Selenium vacancies, calculated defect formation energy and gap between filled and empty levels

For 12 selenium vacancies, the defect formation energy and gap between filled and empty levels were calculated with PBEsol using VASP. The results are given below.

| crystal | crystal structure | defect | defect formation energy (eV) | gap between filled and empty levels (eV) |
|---|---|---|---|---|
| Se | P3_221 | Se vacancy, cell of 26 atoms | 1.344 | 0.000 |
| ZnCr2Se2O2 | Cm | Se vacancy (site 1 of 3), cell of 27 atoms | 2.694 | 0.043 |
| CdSn4Se5 | I4/m | Se vacancy (next to 1 Cd and 5 Sn), cell of 29 atoms | 1.762 | 0.138 |
| BiSbTeSe2 | – | Se vacancy (next to 1 Bi and 2 Sb), sheet, cell of 19 atoms | 1.366 | 0.347 |
| InBiSe3 | – | Se vacancy (next to 3 Bi and 3 In), sheet, cell of 34 atoms | 1.755 | 0.661 |
| Zn4TeSe3 | R3m | Se vacancy (site 2 of 3), cell of 31 atoms | 3.537 | 0.664 |
| Cd7HgTe2Se6 | Amm2 | Se vacancy (site 4 of 4), cell of 31 atoms | 2.614 | 0.708 |
| Al5Ga3Te4Se4 | – | Se vacancy (site 2 of 3), sheet, cell of 31 atoms | 3.306 | 0.820 |
| GaInSe2 | – | Se vacancy (next to 3 In), sheet, cell of 35 atoms | 2.020 | 0.896 |
| Cd3Te2Se | I-4m2 | Se vacancy, cell of 29 atoms | 2.675 | 0.965 |
| WSe2 | – | Se vacancy, sheet, cell of 35 atoms | 1.919 | 1.213 |
| CdSe | Cmc2_1 | Se vacancy, −0.8% biaxial strain in the (11-20) plane, cell of 31 atoms | 1.409 | 1.287 |

Sorting by the gap between filled and empty levels does not bring the defect formation energy into any recognizable order. The gap between filled and empty levels ranges from 0.000 eV for the Se vacancy in Se to 1.287 eV for the Se vacancy in CdSe.

Defect energies are for neutral defects, with atoms exchanged with the pure elements.